Calculated density of states near the Fermi level and Fermi velocity for crystals of the WC type

The table lists the density of states near the Fermi level and Fermi velocity of 7 crystals of the WC type, calculated with rSCAN in GPAW 26.7.0. Structure relaxation was done separately, with PBEsol. The mean atomic mass is not a calculated result but follows from the formula.

```
crystal  DOS within 0.2 eV of the Fermi level (states/eV per atom)  mean atomic mass (u)  mean Fermi velocity (×10⁵ m/s)
BP                                                           0.280                 20.89                          16.068
YSc                                                          1.787                 66.93                           2.727
AlAg                                                         0.218                 67.43                          10.399
CoPd                                                         0.886                 82.68                           3.813
CoAg                                                         0.488                 83.40                           5.665
ZnCd                                                         0.245                 88.89                          13.155
CdHg                                                         0.304                156.50                          12.743
```

The highest density of states near the Fermi level belongs to YSc, the lowest to AlAg. As a rule, a higher density of states near the Fermi level goes with a lower Fermi velocity in this table. Compare BP and AlAg: the density of states near the Fermi level is 0.280 states/eV per atom against 0.218 states/eV per atom, the Fermi velocity 16.068 ×10⁵ m/s against 10.399 ×10⁵ m/s, so BP combines a higher density of states near the Fermi level with a Fermi velocity that is higher.